### Calculated distance to the site's neighbours and density of states near the Fermi level of point defects in crystals that contain antimony

For 9 point defects in crystals that contain antimony, the table gives distance to the site's neighbours and density of states near the Fermi level. The values come from PBE calculations that I run in VASP 6.6.1.

```
crystal     crystal structure                                           defect  mean distance to neighbours (Å)  DOS within 0.4 eV of the Fermi level (states/eV per atom)
SrCuSb               P6_3/mmc                       Ge-doped, cell of 24 atoms                            2.461                                                      0.148
AlIn2Sb2As               P3m1                       Zn-doped, cell of 24 atoms                            2.610                                                      0.154
In2SbP                    R3m                       As-doped, cell of 28 atoms                            2.732                                                      0.072
Cu2Sb                  P4/nmm                                           25% Sn                            2.790                                                      0.316
LiZnSb                 P4/nmm  25% Ge, +0.5% biaxial strain in the (100) plane                            2.821                                                      0.209
PtSb2                    Pa-3                                         12.5% Bi                            2.822                                                      0.234
SrHfSb4                  Aem2                        W-doped, cell of 24 atoms                            3.030                                                      0.576
GeSb2Te4                 R-3m                       Bi-doped, cell of 28 atoms                            3.147                                                      0.462
Zr5AgSb3             P6_3/mcm                                           10% Hf                            3.242                                                      0.655
```

As-doped In2SbP has the lowest density of states near the Fermi level, 0.072 states/eV per atom, and Zr5AgSb3 with 10% Hf the highest, 0.655 states/eV per atom. Crystals with a higher density of states near the Fermi level mostly have a larger distance to the site's neighbours as well, though not without exception. Ge-doped SrCuSb and As-doped In2SbP go against this: Ge-doped SrCuSb has the higher density of states near the Fermi level (0.148 states/eV per atom against 0.072 states/eV per atom), yet its distance to the site's neighbours is smaller, 2.461 Å against 2.732 Å.